We report the substitution energy, distance to the site's neighbours and change in volume per atom of 6 tungsten-doped crystals. All values were obtained from SevenNet-0 calculations performed with SevenNet.

```
crystal    crystal structure                     defect  substitution energy (eV)  mean distance to neighbours (Å)  change in volume (%)
GaP              zinc blende  W-doped, cell of 32 atoms                     1.973                             2.32                  −0.2
InCuSe2                I-42d  W-doped, cell of 40 atoms                     1.938                             2.43                  −1.1
TiTa2MoC2               P3m1  W-doped, cell of 24 atoms                     0.560                             2.13                  −0.6
Mo3Se4                   R-3  W-doped, cell of 28 atoms                     0.426                             2.67                  −0.1
Nb                       bcc  W-doped, cell of 32 atoms                    −0.283                             2.84                  −0.4
V                        bcc  W-doped, cell of 32 atoms                    −0.852                             2.64                   0.5
```

Of all entries, W-doped GaP shows the highest substitution energy, 1.973 eV, whereas the substitution energy of W-doped V, −0.852 eV, is the lowest. In general, the substitution energy is lower where the distance to the site's neighbours is larger, although the relation is not strict. This tendency is not without exceptions. Although W-doped GaP has the larger distance to the site's neighbours (2.32 Å against 2.13 Å for W-doped TiTa2MoC2), its substitution energy of 1.973 eV is higher than that of W-doped TiTa2MoC2, 0.560 eV.

All defects are neutral, and their energies refer to the exchange of atoms with the pure elements.